The table below lists the minimum direct gap and density of 10 crystals that contain strontium, calculated with OFR2 in VASP.

| crystal | structure | minimum direct gap (eV) | density (g/cm³) |
|---|---|---|---|
| Sr2VAlO6 | Fm-3m | 1.4 | 5.3 |
| SrTiO3 | cubic perovskite | 2.3 | 5.1 |
| Sr2CaTe3 | P-3m1 | 2.7 | 4.8 |
| SrO2 | Cmcm | 2.8 | 3.9 |
| Sr2CaSe3 | P-3m1 | 3.0 | 4.4 |
| Sr2CaS3 | P-3m1 | 3.1 | 3.4 |
| Sr2NbAlO6 | Fm-3m | 3.1 | 5.5 |
| Sr2CaO3 | P-3m1 | 3.6 | 4.6 |
| Sr2TaAlO6 | Fm-3m | 3.7 | 6.8 |
| SrCN2 | R-3m | 4.1 | 3.1 |

No crystal in the table exceeds the density of Sr2TaAlO6, which is 6.8 g/cm³, and none falls below that of SrCN2, which is 3.1 g/cm³. Sorting the crystals by density does not bring out any consistent trend in the minimum direct gap. The density does not follow a monotonic course in the series Sr2CaO3 4.6 g/cm³, Sr2CaS3 3.4 g/cm³, Sr2CaSe3 4.4 g/cm³, Sr2CaTe3 4.8 g/cm³, even though only one element varies, down a group of the periodic table. Dividing the table into the 3 crystals that contain aluminium and the remainder gives mean densities of 5.9 g/cm³ and 4.2 g/cm³, respectively.